**Calculated volume per atom and band gap of crystals of space group Cm that contain selenium**

Calculated values of volume per atom and band gap are given below for 17 crystals of space group Cm that contain selenium. All calculations were performed with vdW-DF-cx in SIESTA.

```
crystal        volume per atom (Å³)  band gap (eV)
GaSb3Te4Se2                    29.8            0.0
Cd4TeSe3                       29.7            0.5
Cd3TeSeS                       29.4            0.5
Cs2Y2Hg2Se3S3                  29.3            1.7
CaMg3Se4                       28.8            2.7
Sn3TeSe4S                      26.8            0.1
Ge2Pb2Se7S                     24.4            0.0
Ge2Sn2Se7S                     24.1            0.0
Zn3TeSeS                       23.9            1.1
Ta2Se4S                        22.3            0.0
Si2Ge2Se7S                     22.0            0.0
Hf2SeS3                        22.0            0.2
Zn2SeS                         21.0            1.8
NbMoSe4                        21.0            0.0
W2SeS3                         18.3            0.9
Mo2SeS3                        18.2            0.8
Re2SeS3                        18.1            0.0
```

Within this set, the band gap and the volume per atom vary without a clear connection. The volume per atom ranges from 18.1 Å³ for Re2SeS3 to 29.8 Å³ for GaSb3Te4Se2. The mean volume per atom is 27.9 Å³ for the 5 crystals that contain tellurium and 22.5 Å³ for all others.